For 11 crystals of three elements, we calculated the Debye temperature and elastic constant C33 with SevenNet-l3i5+D3(BJ), using SevenNet 0.13.0. The results are collected in the table below. The column for the mean atomic mass is derived from the formula rather than from the calculations.

<table>
<tr><th>crystal</th><th>structure</th><th>elastic Debye temperature (K)</th><th>mean atomic mass (u)</th><th>C33 (GPa)</th></tr>
<tr><td>Ti2Si3C5</td><td>R3m</td><td>554.2</td><td>24.0</td><td>281.5</td></tr>
<tr><td>Al5GaN6</td><td>R3</td><td>822.0</td><td>24.1</td><td>361.3</td></tr>
<tr><td>ZrSi5N8</td><td>R-3m</td><td>981.4</td><td>24.6</td><td>502.4</td></tr>
<tr><td>Sc4AlN5</td><td>I4/mmm</td><td>881.1</td><td>27.7</td><td>413.9</td></tr>
<tr><td>ZrGeO4</td><td>I4_1/amd</td><td>569.6</td><td>38.0</td><td>416.4</td></tr>
<tr><td>Zr4HfO10</td><td>I4/mmm</td><td>547.3</td><td>46.9</td><td>455.7</td></tr>
<tr><td>AlIn2N3</td><td>P3m1</td><td>435.9</td><td>49.8</td><td>279.1</td></tr>
<tr><td>BaZrO3</td><td>I4/mcm</td><td>449.3</td><td>55.3</td><td>301.8</td></tr>
<tr><td>HfSiC2</td><td>R3m</td><td>371.6</td><td>57.6</td><td>313.5</td></tr>
<tr><td>La5AlO9</td><td>R3</td><td>235.6</td><td>57.7</td><td>117.0</td></tr>
<tr><td>MgHgS2</td><td>P3m1</td><td>200.6</td><td>72.3</td><td>83.9</td></tr>
</table>

In general, the elastic constant C33 is higher where the Debye temperature is higher, with some exceptions. Al5GaN6 runs against this trend. Its Debye temperature is higher than that of Zr4HfO10 (822.0 K against 547.3 K), yet its elastic constant C33 is lower (361.3 GPa against 455.7 GPa).

A further exception is found for Ti2Si3C5 and HfSiC2: Ti2Si3C5 has the higher Debye temperature (554.2 K against 371.6 K), yet its elastic constant C33 of 281.5 GPa is lower than the value of 313.5 GPa for HfSiC2. With almost equal Debye temperatures (554.2 K for Ti2Si3C5, 547.3 K for Zr4HfO10), the two crystals still differ distinctly in elastic constant C33: 281.5 GPa against 455.7 GPa.